# Tabulated volume per atom and band gap for crystals that contain tellurium

Here we turn to 10 crystals that contain tellurium. Their volume per atom and band gap, as listed in the table, come from calculations with r2SCAN+D3(BJ) performed in VASP 6.6.1.

\begin{tabular}{lrrr}
\hline
crystal & structure & volume per atom (Å³) & band gap (eV) \\
\hline
Pt2TeSeS2 & P3m1 & 20.665 & 0.000 \\
Hf3Te2 & I4/mmm & 24.501 & 0.000 \\
TaNbTe2Se2 & P3m1 & 24.732 & 0.000 \\
Hf2Sn2Te3Se2S3 & Pm & 27.484 & 0.000 \\
TaPtTe5 & Cmcm & 27.988 & 0.000 \\
ZnTe & zinc blende & 28.058 & 1.887 \\
In2Bi2Te3S3 & Pm & 28.923 & 0.714 \\
SnTeSe & P3m1 & 29.055 & 0.000 \\
Si2Te3S & Cm & 33.010 & 0.916 \\
TeBr2 & rutile & 42.358 & 1.006 \\
\hline
\end{tabular}

Crystals with a larger volume per atom tend to have a larger band gap as well. A comparison of SnTeSe with ZnTe runs the other way. With 29.055 Å³ against 28.058 Å³, the volume per atom of SnTeSe is larger, while its band gap, 0.000 eV against 1.887 eV, is smaller. Averaged over the 4 crystals that contain selenium, the volume per atom is 25.484 Å³, whereas the others average 30.806 Å³. Consider TaPtTe5 and ZnTe. Their volume per atom is practically the same, 27.988 Å³ against 28.058 Å³, but their band gap is not, at 0.000 eV against 1.887 eV.